For 10 point defects in crystals that contain molybdenum, substitution energy and density of states near the Fermi level were calculated with r2SCAN, using GPAW. The table gives the results.

```
crystal	crystal structure	defect	substitution energy (eV)	DOS within 0.4 eV of the Fermi level (states/eV per atom)
W2MoN3	P-6m2	Ta-doped, cell of 24 atoms	-2.52	0.41
MoP	WC type	S-doped, cell of 36 atoms	0.43	0.36
ZrMo2	cubic Laves	Ta-doped, cell of 24 atoms	0.48	0.56
AlPtMo6	Pm-3	Cu-doped, cell of 32 atoms	1.32	0.65
WMoSi3Ge	P4mm	Sn-doped, cell of 24 atoms	1.86	0.14
ReMoTe2S2	Imm2	Sb-doped, cell of 24 atoms	1.96	0.40
MoSiAs	P4/nmm	Sb-doped, cell of 24 atoms	2.32	0.51
TiMoN2	P3m1	In-doped, cell of 32 atoms	3.33	0.51
Nb2MoCN2	P-6m2	In-doped, cell of 24 atoms	3.67	0.36
MoC	P6_3/mmc	In-doped, cell of 32 atoms	5.40	0.43
```

The density of states near the Fermi level ranges from 0.14 states/eV per atom for Sn-doped WMoSi3Ge to 0.65 states/eV per atom for Cu-doped AlPtMo6. Here the density of states near the Fermi level varies without a clear connection to the substitution energy. Each defect is neutral, and its energy counts atoms exchanged with the pure elements.